This page collects 17 crystals of space group P-4m2 that contain sulfur together with their maximum zone-centre phonon frequency without LO shift and Poisson's ratio, which we calculated with PBEsol using VASP. The mean atomic mass is not a result of the calculations but follows directly from the chemical formula.

| crystal | max. phonon at Γ, no LO shift (cm⁻¹) | mean atomic mass (u) | Poisson's ratio |
|---|---|---|---|
| Hg2TeS | 212.6 | 140 | 0.390 |
| Hg4Se3S | 229.9 | 134 | 0.376 |
| Hg2SeS | 226.6 | 128 | 0.380 |
| CdHgS2 | 279.0 | 94 | 0.375 |
| Cd4Se3S | 259.1 | 90 | 0.368 |
| Cd4TeS3 | 272.1 | 84 | 0.369 |
| ZnCd2HgS4 | 298.3 | 77 | 0.362 |
| ZnCd3S4 | 303.0 | 66 | 0.360 |
| Zn2SeS | 286.2 | 60 | 0.309 |
| MgCdS2 | 341.1 | 50 | 0.365 |
| Ga3CuP2S2 | 382.8 | 50 | 0.280 |
| Al3CuAs2S2 | 431.4 | 45 | 0.303 |
| Mg2SeS | 325.7 | 40 | 0.359 |
| ZnBeS2 | 565.7 | 35 | 0.275 |
| BeCuS2 | 577.0 | 34 | 0.332 |
| Al3CuP2S2 | 476.4 | 34 | 0.307 |
| Al2CS | 712.6 | 25 | 0.263 |

Sorting the table by maximum zone-centre phonon frequency without LO shift shows the Poisson's ratio mostly falling, so crystals with a higher maximum zone-centre phonon frequency without LO shift usually have a lower Poisson's ratio. MgCdS2 and Zn2SeS break the pattern: MgCdS2 has the higher maximum zone-centre phonon frequency without LO shift of the two (341.1 cm⁻¹ versus 286.2 cm⁻¹), and still its Poisson's ratio (0.365) is higher than that of Zn2SeS (0.309). If we separate out the 3 crystals that contain aluminium, their mean Poisson's ratio is 0.291, against 0.350 for the remainder of the table.